# Tabulated band gap and mean nearest-neighbour distance of single layers

Calculations with PBE, carried out in GPAW 26.7.0, provide the band gap and mean nearest-neighbour distance of the 9 single layers listed below.

| crystal | band gap (eV) | mean nearest-neighbour distance (Å) |
|---|---|---|
| GeSnCl4 | 2.39 | 2.7393 |
| ZnGeO2 | 1.75 | 2.0246 |
| Ge2Pb2TeSe2S | 1.14 | 2.6475 |
| Pd2TeSe2S | 1.07 | 2.3942 |
| Bi2Sb2Te3Se2S | 0.66 | 2.8726 |
| GaInGe2Bi2Se8 | 0.41 | 2.7088 |
| Re3Se2S4 | 0.00 | 2.4133 |
| HfTiTeSe3 | 0.00 | 2.6381 |
| Au2TeSe2 | 0.00 | 2.6895 |

From these data, no systematic connection between band gap and mean nearest-neighbour distance can be identified. A mean band gap of 1.42 eV is obtained for the 4 crystals that contain germanium, against 0.35 eV for all others.